**Survey of formation energy, elastic constant C11 and elastic constant C12 in crystals that contain potassium**

Using VASP with PBEsol, we computed the formation energy, elastic constant C11 and elastic constant C12 for a set of 9 crystals that contain potassium, listed in the table that follows.

```
crystal                   formation energy (eV/atom)  C11 (GPa)  C12 (GPa)
RbKH2 (P4/mmm)                               -0.1489         55       -3.3
K2AlF5 (P4/mmm)                              -3.2699         51        5.2
KMgSb (P4/nmm)                               -0.5898         56        7.7
CsKHCl (P4mm)                                -1.0731         24       11.5
K4HBr3 (P4/mmm)                              -1.4106         26       14.8
KMg2Ga (F-43m)                                0.1777         32       20.4
KHgAs3O6 (R3)                                -1.1727         40       26.2
KGaS2 (I-42d)                                -1.0221         79       28.7
KNiF3 (cubic perovskite)                     -2.1466        163       48.4
```

In this table, the elastic constant C12 and the formation energy show no clear relation to each other. At the top of the range, the formation energy of KMg2Ga is highest, at 0.1777 eV/atom. At the bottom sits K2AlF5, with -3.2699 eV/atom.